### The formation energy, volume per atom, density and density of states near the Fermi level of crystals of space group Cm that contain nitrogen

For 10 crystals of space group Cm that contain nitrogen, the formation energy, volume per atom, density and density of states near the Fermi level were calculated with r2SCAN in VASP 6.6.1, and the results are collected in the following table.

| crystal | formation energy (eV/atom) | volume per atom (Å³) | density (g/cm³) | DOS within 0.2 eV of the Fermi level (states/eV per atom) |
|---|---|---|---|---|
| Al4AsN3 | -1.0216 | 12.993 | 3.59 | 0.0 |
| W3Mo2N5 | -0.2896 | 10.210 | 13.23 | 0.5 |
| Hf2TaN3 | -1.4908 | 11.498 | 13.96 | 0.4 |
| TiTa5N3 | -1.1397 | 13.132 | 13.97 | 0.3 |
| Ta2W3N5 | -0.6314 | 10.471 | 15.60 | 0.4 |
| Ta3NbCN3 | -0.7257 | 13.254 | 10.80 | 0.3 |
| In4SbPN2 | 0.0982 | 22.242 | 5.97 | 0.2 |
| Al4SbN3 | -0.8075 | 14.847 | 3.80 | 0.2 |
| Al2GaSbN2 | -0.5548 | 14.771 | 5.12 | 0.1 |
| Ta5NbN3 | -1.0463 | 13.354 | 14.36 | 0.3 |

The volume per atom ranges from 10.210 Å³ for W3Mo2N5 to 22.242 Å³ for In4SbPN2. The density of states near the Fermi level tends to be lower where the volume per atom is larger. An exception is provided by Ta5NbN3 and Al4AsN3. The volume per atom is larger for Ta5NbN3, at 13.354 Å³ compared with 12.993 Å³, yet the density of states near the Fermi level of Ta5NbN3 is higher, at 0.3 states/eV per atom compared with 0.0 states/eV per atom. When the 3 crystals that contain antimony are taken separately, their volumes per atom average 17.287 Å³. The other crystals average 12.130 Å³.